# Substitution energy and density of states near the Fermi level in a set of point defects in crystals that contain nitrogen

The unnamed code was used with r2SCAN for all entries. The table holds substitution energy and density of states near the Fermi level. It covers 15 point defects in crystals that contain nitrogen.

```
crystal     crystal structure                      defect  substitution energy (eV)  DOS within 0.4 eV of the Fermi level (states/eV per atom)
HfWN2                   P-6m2  Cl-doped, cell of 36 atoms                      5.59                                                        0.2
TiMo3N4                 P-6m2  Sb-doped, cell of 32 atoms                      4.95                                                        0.4
Hf2Ti4C3N3                 Cm  Si-doped, cell of 24 atoms                      3.78                                                        0.3
Ta5NbN3                    Cm   P-doped, cell of 27 atoms                      3.67                                                        0.4
AcN                  wurtzite  Ba-doped, cell of 36 atoms                      2.00                                                        0.2
Hf5TiN6                 P-3m1  Ta-doped, cell of 48 atoms                      1.71                                                        0.3
In8As5N3                I-4m2  Si-doped, cell of 32 atoms                      1.57                                                        0.2
WN                   wurtzite   C-doped, cell of 36 atoms                      1.41                                                        0.6
Zr5HfN6                  P2/m   C-doped, cell of 24 atoms                      1.35                                                        0.3
Cr2N                    P-31m   C-doped, cell of 27 atoms                      0.96                                                        1.0
Ga2AsN                    R3m  Sn-doped, cell of 28 atoms                      0.43                                                        0.1
VWN2                     Pmm2  Nb-doped, cell of 32 atoms                      0.34                                                        0.4
HfTi4N5                  R-3m   O-doped, cell of 40 atoms                     -1.61                                                        0.4
Ti4C3N                  Pm-3m   O-doped, cell of 32 atoms                     -2.03                                                        0.2
W3Mo2N5                    Cm  Ta-doped, cell of 30 atoms                     -2.35                                                        0.5
```

There is no clear trend between the density of states near the Fermi level and the substitution energy. High and low values are mixed. Among these crystals, Cl-doped HfWN2 has the highest substitution energy. Ta-doped W3Mo2N5 has the lowest one.

Two conventions apply. The defects are neutral. Atoms are exchanged with the pure elements.